Crystals of space group R-3m: mean nearest-neighbour distance, elastic constant C44, elastic constant C33 and elastic constant C13

Using MACE with MACE-MPA-0, the mean nearest-neighbour distance, elastic constant C44, elastic constant C33 and elastic constant C13 were calculated for 17 crystals of space group R-3m. The table shows the results.

```json
[
  {"crystal": "Na4Tl2SeC", "mean nearest-neighbour distance (Å)": 2.876, "C44 (GPa)": 10, "C33 (GPa)": 19.0, "C13 (GPa)": 10.98},
  {"crystal": "Pd2Pt3", "mean nearest-neighbour distance (Å)": 2.791, "C44 (GPa)": 45, "C33 (GPa)": 308.4, "C13 (GPa)": 153.33},
  {"crystal": "CaAg4As2", "mean nearest-neighbour distance (Å)": 2.772, "C44 (GPa)": 19, "C33 (GPa)": 69.7, "C13 (GPa)": 31.73},
  {"crystal": "AlMo", "mean nearest-neighbour distance (Å)": 2.766, "C44 (GPa)": 38, "C33 (GPa)": 313.8, "C13 (GPa)": 76.98},
  {"crystal": "CaGe2", "mean nearest-neighbour distance (Å)": 2.737, "C44 (GPa)": 37, "C33 (GPa)": 93.4, "C13 (GPa)": 37.75},
  {"crystal": "TiCu", "mean nearest-neighbour distance (Å)": 2.728, "C44 (GPa)": 41, "C33 (GPa)": 184.8, "C13 (GPa)": 95.83},
  {"crystal": "TaNbIn2Fe4", "mean nearest-neighbour distance (Å)": 2.675, "C44 (GPa)": 69, "C33 (GPa)": 299.0, "C13 (GPa)": 101.02},
  {"crystal": "Al2Tl2CoAu", "mean nearest-neighbour distance (Å)": 2.592, "C44 (GPa)": 18, "C33 (GPa)": 64.8, "C13 (GPa)": 28.65},
  {"crystal": "Mn2Fe5", "mean nearest-neighbour distance (Å)": 2.456, "C44 (GPa)": 50, "C33 (GPa)": 221.3, "C13 (GPa)": -12.22},
  {"crystal": "Si3Ge", "mean nearest-neighbour distance (Å)": 2.381, "C44 (GPa)": 40, "C33 (GPa)": 163.9, "C13 (GPa)": 41.14},
  {"crystal": "Ca3Zn2O5", "mean nearest-neighbour distance (Å)": 2.293, "C44 (GPa)": 49, "C33 (GPa)": 237.1, "C13 (GPa)": 76.04},
  {"crystal": "Ti2AsC", "mean nearest-neighbour distance (Å)": 2.280, "C44 (GPa)": 94, "C33 (GPa)": 226.0, "C13 (GPa)": 116.68},
  {"crystal": "CaNiO2", "mean nearest-neighbour distance (Å)": 2.225, "C44 (GPa)": 87, "C33 (GPa)": 282.5, "C13 (GPa)": 71.26},
  {"crystal": "Mn4C3O", "mean nearest-neighbour distance (Å)": 2.087, "C44 (GPa)": 57, "C33 (GPa)": 201.8, "C13 (GPa)": 34.10},
  {"crystal": "VCoN2", "mean nearest-neighbour distance (Å)": 2.021, "C44 (GPa)": 59, "C33 (GPa)": 286.4, "C13 (GPa)": 144.28},
  {"crystal": "Zn2PdPtO4", "mean nearest-neighbour distance (Å)": 1.982, "C44 (GPa)": 30, "C33 (GPa)": 408.9, "C13 (GPa)": 81.39},
  {"crystal": "Li2Pd3SN8", "mean nearest-neighbour distance (Å)": 1.889, "C44 (GPa)": 36, "C33 (GPa)": 184.4, "C13 (GPa)": 62.43}
]
```

On the whole, the elastic constant C33 is higher where the elastic constant C13 is higher. Against this tendency, CaGe2 has a higher elastic constant C13 than Mn2Fe5 (37.75 GPa against -12.22 GPa) and still a lower elastic constant C33 (93.4 GPa against 221.3 GPa). Averaged over the 3 crystals that contain palladium, the elastic constant C33 is 300.6 GPa, compared with 190.2 GPa for the rest. Of all the crystals listed, Zn2PdPtO4 has the highest elastic constant C33 (408.9 GPa) and Na4Tl2SeC the lowest (19.0 GPa).

Whether each of these crystals can be made is not shown by calculations of this kind, and a few of them exist only on paper.